We calculated the change in volume per atom and density of states near the Fermi level of 12 point defects in crystals that contain titanium with PBEsol, using the unnamed plane-wave code. The values are collected below.

```
crystal    crystal structure                                                             defect  change in volume (%)  DOS within 0.4 eV of the Fermi level (states/eV per atom)
TiTaC2                  R-3m                                          V-doped, cell of 32 atoms                 -1.23                                                        0.3
Ti4NiRu5              P4/mmm                                                              5% Fe                 -0.33                                                        0.7
Ti6AlInC2             P4/mmm                                         Zn-doped, cell of 40 atoms                 -0.18                                                        0.7
Ti2ZnPd               P4/mmm  Pt-doped, −1% biaxial strain in the (001) plane, cell of 32 atoms                  0.01                                                        1.1
TiS                NiAs type                                                           4.17% Se                  0.64                                                        0.6
Ti2Si3Ge                C222                                         Ga-doped, cell of 24 atoms                  1.01                                                        0.4
Ti2N                I4_1/amd                                                              25% C                  1.42                                                        0.5
TiWO4                     Cm                                                           16.7% Nb                  1.49                                                        0.3
TiTaSi4                 Amm2                                         Zr-doped, cell of 30 atoms                  1.77                                                        0.4
ZrTiSi2               P2_1/m                                                             25% Al                  3.28                                                        0.5
Ti2SiGe                 C2/m                                                             25% In                  3.33                                                        0.7
TiN                rock salt                                         Ba-doped, cell of 54 atoms                  4.00                                                        0.4
```

In this set, the change in volume per atom does not follow the density of states near the Fermi level in any clear way. Among the 4 crystals that contain silicon, the change in volume per atom averages 2.35 %. The other crystals average 0.73 %.